VASP was used with PBEsol for all entries. The table holds effective electron mass, volume per atom and basal-plane lattice thermal conductivity at 300 K. It covers 8 crystals of space group P3m1.

```
crystal     electron mass (mₑ)  volume per atom (Å³)  basal-plane lattice thermal conductivity at 300 K (W/(m K))
LaLuO3                    1.07                 14.10                                                            4
MgZn2TeSe2                0.12                 25.58                                                            7
Cd2SeS                    0.08                 26.48                                                            8
Zn3SeS2                   0.14                 20.26                                                           19
Ga3AlAs4                  0.05                 22.76                                                           31
ScIn3N4                   0.11                 15.15                                                           64
Al3Ga2InN6                0.25                 11.56                                                          116
GaAl3N4                   0.27                 10.69                                                          182
```

Among these crystals, LaLuO3 has the largest effective electron mass. Ga3AlAs4 has the smallest one. The effective electron mass and the volume per atom tend to move in opposite directions. A larger effective electron mass usually comes with a smaller volume per atom. LaLuO3 and Al3Ga2InN6 break this trend. LaLuO3 has the larger effective electron mass of the two, 1.07 mₑ against 0.25 mₑ. Yet its volume per atom is larger: 14.10 Å³ against 11.56 Å³.